The table below lists the maximum shift of a host atom, defect formation energy and outward shift of the neighbours of 8 point defects in crystals that contain oxygen, and every value in it was calculated with MACE-MPA-0+D3(BJ) in MACE.

\begin{tabular}{lrrrrr}
\hline
crystal & crystal structure & defect & max. shift of a host atom (Å) & defect formation energy (eV) & mean outward shift of neighbours (Å) \\
\hline
Mg5ZnO6 & P31m & Mg vacancy (site 1 of 2), cell of 35 atoms & 0.487 & 7.311 & 0.22 \\
CsAgO & I4/mmm & Cs-on-Ag antisite, cell of 36 atoms & 0.456 & -0.284 & 0.46 \\
LaYAl2O6 & R32 & Y vacancy, cell of 39 atoms & 0.282 & 11.844 & 0.28 \\
LiTaO3 & R3c & O vacancy, cell of 39 atoms & 0.182 & 6.581 & 0.10 \\
HfTi3O8 & Cmmm & O vacancy (site 1 of 3), cell of 23 atoms & 0.371 & 4.718 & 0.32 \\
ZrTiO4 & I-4m2 & Zr vacancy, +1.6\% biaxial strain in the (001) plane, cell of 29 atoms & 0.321 & 15.321 & 0.13 \\
Al3GaO6 & R3 & Ga-on-Al antisite (site 2 of 3), cell of 40 atoms & 0.071 & 3.061 & 0.06 \\
NaLiTaNbO6 & R3 & Li-on-Na antisite, cell of 40 atoms & 0.158 & -0.274 & -0.09 \\
\hline
\end{tabular}

The outward shift of the neighbours and the maximum shift of a host atom generally go up together here: where the outward shift of the neighbours is larger, the maximum shift of a host atom is usually larger too. Not every pair follows the trend, however. The O vacancy in HfTi3O8 has a larger outward shift of the neighbours than the Mg vacancy in Mg5ZnO6, with 0.32 Å compared with 0.22 Å, but its maximum shift of a host atom of 0.371 Å is smaller than the 0.487 Å of the Mg vacancy in Mg5ZnO6. Reading down the column, we find that the outward shift of the neighbours is largest for the Cs-on-Ag antisite in CsAgO, at 0.46 Å, and smallest for the Li-on-Na antisite in NaLiTaNbO6, at -0.09 Å.

The defect energies shown are for neutral defects, with atoms exchanged with the pure elements.